## Calculated volume per atom and band gap of crystals that contain silicon

Calculations with PBEsol in VASP give the volume per atom and band gap of the 13 crystals that contain silicon listed below. The mean atomic mass is not a calculated result. It follows directly from the formula.

```
crystal      structure  mean atomic mass (u)  volume per atom (Å³)  band gap (eV)
SiO2             P2_13                  20.0                15.411          5.666
Si6GeSnO16        Immm                  25.7                 8.573          3.561
Zr3Si3N8          P31c                  33.6                13.468          2.013
SiSn3O8           P2/m                  42.7                11.079          1.351
Ti3SiO8            R-3                  25.0                 8.948          1.299
HfTi3Ni4Si4      P-43m                  55.8                14.410          0.743
Cr2WSi6           C222                  50.7                12.256          0.158
Ti3SiC2       P6_3/mmc                  32.6                11.755          0.000
TiTa2VSi4         Pmm2                  71.6                14.679          0.000
NiPdSi4           R-3m                  46.2                14.486          0.000
HfNbSiGe          Pmm2                  93.0                16.733          0.000
Si7Sn3C2          P3m1                  48.1                20.939          0.000
HfWSi2Ge2           C2                  94.0                15.318          0.000
```

Among the 4 crystals that contain oxygen, the mean band gap is 2.969 eV. The other crystals give a mean of 0.324 eV. There is a tendency for the band gap to be smaller in crystals whose mean atomic mass is higher. The tendency does not hold for HfTi3Ni4Si4 and Ti3SiC2. The mean atomic mass of HfTi3Ni4Si4 is higher (55.8 u against 32.6 u), but its band gap is larger (0.743 eV against 0.000 eV).

Band gaps from PBEsol usually come out smaller than in measurement. A calculated result does not mean that the crystal can be made. Some of these crystals are so far only on paper.